Computed values of mean nearest-neighbour distance and band gap for films that contain strontium

For each of 13 films that contain strontium, we calculated the mean nearest-neighbour distance and band gap with HSE06, using the unnamed code, and the results are collected in the table below.

```
crystal            crystal structure    film  mean nearest-neighbour distance (Å)  band gap (eV)
SrB2C2(101)                   I4/mcm   8.9 Å                               1.7319           1.09
SrZnO2(010)                     Pnma   8.3 Å                               2.0241           2.95
Sr2ZnAsP(110)                 Cmc2_1   4.1 Å                               2.5824           1.61
SrAgBiSe3(010)                P2_1/m   6.3 Å                               2.7116           1.55
Sr5TeSe4(100)                   I4/m   9.9 Å                               3.0333           2.99
Ba2SrS3(010)                    Immm   9.3 Å                               3.0747           3.22
SrNiO3(10-10)                 P6_3mc  13.9 Å                               1.9894           3.15
Sr3Al2O6(101)                 I4/mmm   3.7 Å                               1.9874           3.98
SrAlGaS4(100)                 P4/nbm  11.0 Å                               2.3798           3.95
SrO2(100)                       Cmcm   5.2 Å                               1.7998           3.90
Sr2TiO4(100)                  I4/mmm   9.7 Å                               2.0849           3.32
Sr2ZnCu2S2O2(100)             I4/mmm   7.9 Å                               2.2382           1.89
Sr2ZnBiP(010)                 P2_1/m   6.7 Å                               2.6719           1.16
```

In this table the mean nearest-neighbour distance and the band gap show no clear relation to each other. Of all the crystals in the table, Ba2SrS3(010) has the largest mean nearest-neighbour distance, at 3.0747 Å, and SrB2C2(101) the smallest mean nearest-neighbour distance, at 1.7319 Å.